Films that contain selenium: computed minimum direct gap, electron affinity and ionisation energy

We calculated minimum direct gap, electron affinity and ionisation energy for 9 films that contain selenium with rVV10 in VASP, and the results are collected in the table below. Structural relaxation was done separately and earlier, with PBE.

```
crystal	crystal structure	film	minimum direct gap (eV)	electron affinity (eV)	ionisation energy (eV)
Sc2GeTe3Se(010)	Imm2	8.8 Å	0.74	4.2	4.727
LaCuSeO(100)	P4/nmm	8.1 Å	1.25	2.5	3.793
PbSe(110)	rock salt	4.4 Å	1.58	3.5	4.893
CdSe(10-10)	–	8 Å, Se at the surface	1.16	4.6	5.777
Lu2Sc2SeO5(001)	–	12 Å, Se at the surface	0.47	4.5	5.018
Sc2GeTe2Se2(100)	Imm2	5.7 Å	1.14	4.2	4.904
Cd2TeSe(10-10)	–	8 Å, Te at the surface	0.82	4.3	5.156
In2SeS2(100)	C2	14.8 Å	0.43	5.6	6.023
Cd2SeS(10-10)	–	8 Å, S at the surface	1.32	4.7	6.053
```

The largest electron affinity in the table belongs to In2SeS2(100), at 5.6 eV, and the smallest to LaCuSeO(100), at 2.5 eV. In most cases a larger electron affinity goes along with a higher ionisation energy. The trend breaks for Sc2GeTe3Se(010) and PbSe(110). With 4.2 eV against 3.5 eV, the electron affinity of Sc2GeTe3Se(010) is larger, while its ionisation energy of 4.727 eV is lower than the 4.893 eV of PbSe(110).